**Crystals that contain indium: formation energy, elastic constant C12 and elastic constant C44**

The formation energy, elastic constant C12 and elastic constant C44 listed here for 12 crystals that contain indium are calculated values. We obtained them with SevenNet-0 in SevenNet 0.13.0.

```
crystal        structure  formation energy (eV/atom)  C12 (GPa)  C44 (GPa)
Li6AlIn5            P3m1                     −0.2478      29.52          4
Ga2In3As3N2          R3m                      0.0615     100.22         12
ScInCu2O4           P312                     −1.7878      80.89         13
InAs         zinc blende                     −0.2269      31.01         18
In3TlP4             P3m1                     −0.1036      37.86         20
GaInSe3         P6_3/mmc                     −0.4153      57.46         21
Ca3InO             Pm-3m                     −1.5165      36.06         36
ScInO3              P3m1                     −2.4682     139.55         46
MgAlInO4             R3m                     −2.4337     123.68         60
ScInO3               R32                     −2.5614     140.61         61
ScGa2InN4          P-42m                     −0.6068     119.23         81
Al4GaInN6           P3m1                     −0.9805     132.84         82
```

The formation energy and the elastic constant C12 mostly move in opposite directions: a higher formation energy usually comes with a lower elastic constant C12. Ga2In3As3N2 and Ca3InO go against this tendency. Ga2In3As3N2 has the higher formation energy of the two (0.0615 eV/atom against −1.5165 eV/atom), yet its elastic constant C12 (100.22 GPa) is higher than that of Ca3InO (36.06 GPa). A further exception is In3TlP4. Its formation energy is higher than that of Li6AlIn5 (−0.1036 eV/atom against −0.2478 eV/atom), but its elastic constant C12 is higher (37.86 GPa against 29.52 GPa). The highest formation energy here is that of Ga2In3As3N2, 0.0615 eV/atom, and the lowest is that of ScInO3 (R32), −2.5614 eV/atom. On average, the formation energy is −2.1535 eV/atom for the 5 crystals that contain oxygen, and −0.3599 eV/atom for the rest.